### Computed mean nearest-neighbour distance, Poisson's ratio and longitudinal speed of sound for a set of crystals that contain zinc

For each of the 6 crystals that contain zinc below, the mean nearest-neighbour distance, Poisson's ratio and longitudinal speed of sound were calculated with PBE, using VASP 6.6.1.

```
crystal	structure	mean nearest-neighbour distance (Å)	Poisson's ratio	longitudinal speed of sound (km/s)
HfZn2	cubic Laves	2.747	0.2812	4.250
MnZn3	Cu3Au type	2.703	0.2807	4.360
Li4ZnCd3As4	P-43m	2.672	0.2343	4.104
Zn2TeSe	P-4m2	2.553	0.2880	3.937
MgZnSe2	Pmc2_1	2.512	0.3265	4.344
MgZn2TeS2	Imm2	2.453	0.3176	4.600
```

The mean nearest-neighbour distance ranges from 2.453 Å for MgZn2TeS2 to 2.747 Å for HfZn2. Where the mean nearest-neighbour distance is larger, the Poisson's ratio is usually lower, although the relation is not strict. HfZn2 and Li4ZnCd3As4 run against this trend. The mean nearest-neighbour distance of HfZn2 is larger (2.747 Å versus 2.672 Å), while its Poisson's ratio is higher (0.2812 versus 0.2343).